### Table of band gap, refractive index and density for crystals with the rock-salt structure

This table covers 10 crystals with the rock-salt structure. The band gap, refractive index and density shown for each were calculated with PBE, with the unnamed code as the code. Keep in mind that PBE usually gives band gaps smaller than those measured. Volumes from PBE tend to come out a little larger than measured ones, which makes the densities a little too low.

\begin{tabular}{lrrr}
\hline
crystal & band gap (eV) & long-wavelength refractive index & density (g/cm³) \\
\hline
CaSe & 2.083 & 2.4 & 3.74 \\
LiF & 8.829 & 1.4 & 2.56 \\
CsCl & 4.840 & 1.5 & 3.15 \\
BaS & 2.233 & 2.2 & 4.24 \\
CaO & 3.658 & 1.9 & 3.30 \\
MgS & 2.758 & 2.3 & 2.62 \\
NaF & 6.087 & 1.4 & 2.68 \\
CaS & 2.382 & 2.2 & 2.57 \\
AgBr & 0.688 & 2.4 & 6.26 \\
CaTe & 1.564 & 2.6 & 4.26 \\
\hline
\end{tabular}

Crystals with a larger band gap tend to have a lower refractive index, though not in every case. For MgS against BaS it works the other way: the larger band gap belongs to MgS (2.758 eV against 2.233 eV), but the refractive index of MgS is higher (2.3 against 2.2). Among the 4 crystals that contain calcium, the mean refractive index comes to 2.3. The other crystals reach a mean of 1.9.